**Band gaps across crystals that contain barium**

I ran 11 crystals that contain barium through VASP at the optB86b-vdW level. The table gives their band gaps. The structures were relaxed with PBEsol before these calculations. The mean atomic mass follows from the formula alone. The calculations don't give it.

| crystal | band gap (eV) | mean atomic mass (u) |
|---|---|---|
| Ba3BPO3 (P6_3/mmc) | 1.35 | 62.7 |
| BaZrO3 (P6_3/mmc) | 3.19 | 55.3 |
| Ba2ZnCoS4 (P4/mmm) | 0.00 | 65.9 |
| Ba3Y2O6 (I4/mmm) | 2.61 | 62.3 |
| Ba2GePbF12 (C2/m) | 3.40 | 48.9 |
| Ba2N (R-3m) | 0.00 | 96.2 |
| BaSrZrHfO6 (P4/nmm) | 3.47 | 59.1 |
| BaTiS4 (C2/c) | 1.29 | 52.2 |
| Ba2CaAs2 (Cmc2_1) | 0.85 | 92.9 |
| BaMn2Sn2 (I4/mmm) | 0.00 | 96.9 |
| Ba3SrSi8 (Cmmm) | 0.00 | 60.4 |

- The mean band gap is 2.66 eV for the 4 crystals that contain oxygen. For all others it is 0.79 eV.
- Crystals with a larger band gap mostly have a lower mean atomic mass. It's a tendency, not a rule.
- Ba3SrSi8 and Ba2CaAs2 are a counterexample. With 0.85 eV against 0.00 eV, Ba2CaAs2 has the larger band gap. But its mean atomic mass is higher: 92.9 u, against 60.4 u for Ba3SrSi8.